**The density of states near the Fermi level and change in volume per atom of point defects in crystals that contain germanium**

For 14 point defects in crystals that contain germanium, the density of states near the Fermi level and change in volume per atom were computed with PBE in CP2K, and the results appear in the table.

```
crystal      crystal structure                                              defect  DOS within 0.4 eV of the Fermi level (states/eV per atom)  change in volume (%)
Si3Ge2SnC2                 R3m                                             12.5% P                                                      0.121                   3.7
Ti3NbSi2Ge2               Pmmm                                            12.5% Sb                                                      0.609                   2.4
SiGeSn2                    R3m                                            14.3% Sb                                                      0.231                   2.3
Pd2Pt2GeSn                Pmmm                                            12.5% In                                                      0.339                   1.9
Ge7Sn                     Amm2                                            7.14% As                                                      0.159                   1.7
Si2Ge3Sn                  P3m1                          Bi-doped, cell of 24 atoms                                                      0.162                   1.6
Si2GeSn                    R3m  14.3% Sb, −2.4% biaxial strain in the (0001) plane                                                      0.234                   1.1
Pt2SiGe                 P2_1/m                                            6.25% Zn                                                      0.311                   0.6
Si9GeC2                   P3m1                                            11.1% As                                                      0.211                   0.5
SiGe2Sn3                  P3m1                                             12.5% P                                                      0.139                   0.4
Hf4Co7Ge6                Im-3m                                            12.5% Zr                                                      0.496                   0.3
HfTiGe2                   Pmma                                              25% Zr                                                      0.547                   0.2
Zr4Co7Ge6                Im-3m                                            12.5% Hf                                                      0.533                  -0.2
SiGe2Sn                   P3m1                                              25% In                                                      0.153                  -0.5
```

Among these crystals, Ti3NbSi2Ge2 with 12.5% Sb had the highest density of states near the Fermi level, at 0.609 states/eV per atom, and Si3Ge2SnC2 with 12.5% P the lowest, at 0.121 states/eV per atom. There was no obvious pattern connecting the change in volume per atom to the density of states near the Fermi level in this set. The mean density of states near the Fermi level was 0.192 states/eV per atom for the 8 crystals that contain tin and 0.451 states/eV per atom for the remainder.